### Mean nearest-neighbour distance, shear modulus and bulk modulus, computed for crystals of space group P4/mmm

For 10 crystals of space group P4/mmm, this entry gives mean nearest-neighbour distance, shear modulus and bulk modulus as obtained from WC calculations in SIESTA 5.4.2.

| crystal | mean nearest-neighbour distance (Å) | shear modulus (GPa) | bulk modulus (GPa) |
|---|---|---|---|
| ZrTaC2 | 2.2671 | 211.0 | 292.4 |
| Hf2CN | 2.2789 | 201.8 | 275.2 |
| ScInN2 | 2.2897 | 120.1 | 188.7 |
| Ba2ZrPbO6 | 2.2719 | 83.1 | 137.8 |
| TiAl | 2.8016 | 70.2 | 119.7 |
| Mg4SiGe | 2.7577 | 47.3 | 57.6 |
| AgAu | 2.8623 | 39.0 | 156.9 |
| InCu2Ag | 2.7339 | 34.9 | 123.0 |
| BaCa2PbS | 2.9523 | 22.8 | 36.9 |
| Na2HgSI | 2.8532 | 9.2 | 23.1 |

Between ZrTaC2, at 2.2671 Å, and BaCa2PbS, at 2.9523 Å, lie all other mean nearest-neighbour distances of the table. A higher shear modulus goes, on the whole, with a smaller mean nearest-neighbour distance. Compared with InCu2Ag, TiAl has a higher shear modulus, 70.2 GPa against 34.9 GPa. Even so, its mean nearest-neighbour distance of 2.8016 Å is larger than that of InCu2Ag, 2.7339 Å.

Some of these crystals exist only on paper, and calculations like these do not tell whether all of them can be made.